Band gaps in a set of crystals that contain oxygen

The following table holds calculated values. It gives the band gaps for 11 crystals that contain oxygen. The calculations used r2SCAN in the unnamed plane-wave code. The geometries come from an earlier relaxation with PBE, a separate method. Unlike the other columns, the mean atomic mass does not come from the calculations. It is read off the formula.

```
crystal        structure  band gap (eV)  mean atomic mass (u)
SiO2              P3_121          6.350                 20.03
TiSnO4              P2_1          3.293                 38.43
Ba2NaLaTi4O12     P4/mmm          2.158                 41.00
GaCuO2              P3m1          0.000                 41.32
CsYCr2O6          P4/mmm          0.000                 42.18
AlGaIn2O6             R3          2.596                 42.23
Zn4CdGeO6             Cm          1.015                 45.21
W2TeO9              Cmmm          0.962                 53.27
Zn2Sn3O5            R-3m          0.000                 56.69
ScTiBi2O6           I4/m          0.000                 60.68
Tl2FePb2O6        I4/mmm          0.000                 88.64
```

The table shows a tendency. The band gap mostly falls as the mean atomic mass grows. Compare Zn4CdGeO6 with GaCuO2. The mean atomic mass is higher for Zn4CdGeO6 (45.21 u against 41.32 u). The band gap is larger for Zn4CdGeO6 (1.015 eV against 0.000 eV). This runs against the tendency. Another counterexample involves W2TeO9 and CsYCr2O6. Of the two, W2TeO9 has the higher mean atomic mass: 53.27 u, while CsYCr2O6 has 42.18 u. Still, W2TeO9 has a band gap of 0.962 eV, which is larger than the 0.000 eV of CsYCr2O6. Compare CsYCr2O6 with AlGaIn2O6. Their mean atomic mass is close, at 42.18 u and 42.23 u. Their band gap is clearly different, at 0.000 eV and 2.596 eV.